All values in the table are calculated. They cover the net spin moment per atom and work function of 9 films with (010) faces and come from PBEsol runs in VASP 6.6.1.

```
crystal            crystal structure                    film  net moment per atom (μB)  work function (eV)
Fe5Ni(010)                      Cmmm                   3.9 Å                      2.35                 5.0
FeCo(010)                     P2_1/m                  11.8 Å                      2.20                 4.9
Fe5CoNi2(010)                   Cmm2                   3.8 Å                      2.07                 4.9
Mn2Fe3Co5Ni5(010)                  –  9 Å, Mn at the surface                      1.73                 4.7
Co5Ir(010)                      Cmmm                  10.5 Å                      1.42                 4.7
CrSb2(010)                      Pnnm                  13.5 Å                      0.93                 4.6
Co2Ge(010)                      Pnma                   3.8 Å                      0.89                 4.6
ScMnNi2P2(010)                Pmc2_1                  20.6 Å                      0.52                 3.2
Ti2CrN3(010)                    Immm                   8.3 Å                      0.37                 3.4
```

Crystals with a larger work function tend to have a larger net spin moment per atom as well. Not every pair fits. Ti2CrN3(010) has a work function of 3.4 eV and ScMnNi2P2(010) one of 3.2 eV, yet the net spin moment per atom of Ti2CrN3(010) (0.37 μB) is smaller than that of ScMnNi2P2(010) (0.52 μB). At the top end, Fe5Ni(010) reaches a work function of 5.0 eV, and at the bottom end ScMnNi2P2(010) has 3.2 eV. Of the crystals listed, 4 contain iron. Their mean work function is 4.9 eV, compared with 4.1 eV for the rest.